Here are 11 point defects in crystals that contain germanium, each with its defect formation energy and maximum shift of a host atom. The numbers come from calculations with PET-MAD-S 1.6+D3(BJ), run in UPET 0.3.1.

| crystal | crystal structure | defect | defect formation energy (eV) | max. shift of a host atom (Å) |
|---|---|---|---|---|
| GeSnSe3S | P3m1 | Se-on-Sn antisite, cell of 24 atoms | 1.7 | 0.0 |
| SiGe2Sn | I-42d | Si-on-Ge antisite, −3% biaxial strain in the (001) plane, cell of 32 atoms | 0.1 | 0.0 |
| SiGe4 | C2/m | Si-on-Ge antisite (site 2 of 4), cell of 30 atoms | 0.0 | 0.0 |
| Ti2Pt2SiGe | R3m | Si vacancy, cell of 23 atoms | 3.8 | 0.1 |
| Ge3N4 | P31c | Li interstitial, cell of 29 atoms | −1.7 | 0.2 |
| Zn2SiGeAs4 | I-4 | Zn vacancy (site 1 of 2), cell of 39 atoms | 2.0 | 0.2 |
| SiGeSnN4 | Pm | Ge-on-Sn antisite (site 1 of 2), cell of 28 atoms | −1.6 | 0.3 |
| GeSn2Se6 | C2/m | Se vacancy (next to 2 Ge and 1 Sn), cell of 26 atoms | 0.8 | 0.3 |
| Ge5Sn3 | P3m1 | Sn vacancy (site 3 of 3), cell of 31 atoms | 2.5 | 0.4 |
| GeS2 | I-42d | S vacancy, cell of 29 atoms | 0.9 | 0.5 |
| GeSn3Se8 | P2/m | Se vacancy (site 1 of 4), cell of 23 atoms | 1.7 | 0.6 |

There is no clear link between the maximum shift of a host atom and the defect formation energy in these crystals. On average, the maximum shift of a host atom is 0.1 Å for the 5 crystals that contain silicon. For the rest, it is 0.3 Å. Each defect is neutral. Its energy counts atoms as exchanged with the pure elements.